The density of states near the Fermi level, surface energy, band gap and work function of films that contain barium

The table collects calculated density of states near the Fermi level, surface energy, band gap and work function for 14 films that contain barium. The method was PBEsol, and the program VASP.

| crystal | crystal structure | film | DOS within 0.2 eV of the Fermi level (states/eV per atom) | surface energy (J/m²) | band gap (eV) | work function (eV) |
|---|---|---|---|---|---|---|
| Ba2P(10-11) | R-3m | 7.8 Å | 0.61 | 0.389 | 0.0 | 2.08 |
| BaHgPb(001) | C2/m | 6.1 Å | 0.64 | 0.464 | 0.0 | 2.69 |
| Ba2Bi(100) | I4/mmm | 7.8 Å | 0.85 | 0.472 | 0.0 | 2.64 |
| Ba2Ag2CS(11-20) | P-6m2 | 6.4 Å | 0.60 | 0.585 | 0.0 | 3.10 |
| BaSi(001) | Cmcm | 10.2 Å | 0.76 | 0.654 | 0.0 | 2.56 |
| BaPtSb(11-20) | P-6m2 | 4.5 Å | 0.90 | 0.670 | 0.0 | 3.56 |
| Ba2LiOsO6(110) | Fm-3m | 11.4 Å | 0.51 | 0.684 | 0.0 | 4.23 |
| BaCaSi4(110) | C222_1 | 19.5 Å | 0.28 | 0.761 | 0.0 | 2.73 |
| Ba2AuPtAs2(11-20) | P-6m2 | 6.6 Å | 0.74 | 0.818 | 0.0 | 3.43 |
| BaPd2As2(100) | I4/mmm | 6.7 Å | 0.54 | 0.829 | 0.0 | 3.72 |
| BaTl2(10-10) | P6_3/mmc | 13.6 Å | 0.86 | 0.830 | 0.0 | 3.94 |
| BaRh2As2(101) | I4/mmm | 7.7 Å | 0.32 | 0.914 | 0.0 | 3.82 |
| BaPtSi(001) | P2_13 | 9.9 Å | 0.53 | 1.113 | 0.0 | 3.06 |
| BaNbMnAs2(100) | I-4m2 | 4.0 Å | 0.52 | 1.196 | 0.0 | 4.03 |

No crystal in the table exceeds BaNbMnAs2(100) in surface energy, which reaches 1.196 J/m² there, and none falls below Ba2P(10-11), at 0.389 J/m². As a rule, though not always, the crystals whose work function is larger are also those whose surface energy is higher. Compare Ba2LiOsO6(110) with BaPtSi(001). The work function of Ba2LiOsO6(110) is 4.23 eV, that of BaPtSi(001) 3.06 eV, and yet the surface energy of Ba2LiOsO6(110) (0.684 J/m²) is lower than that of BaPtSi(001) (1.113 J/m²). Ba2Ag2CS(11-20) and BaPtSi(001) have nearly the same work function (3.10 eV and 3.06 eV), but clearly different surface energy (0.585 J/m² and 1.113 J/m²).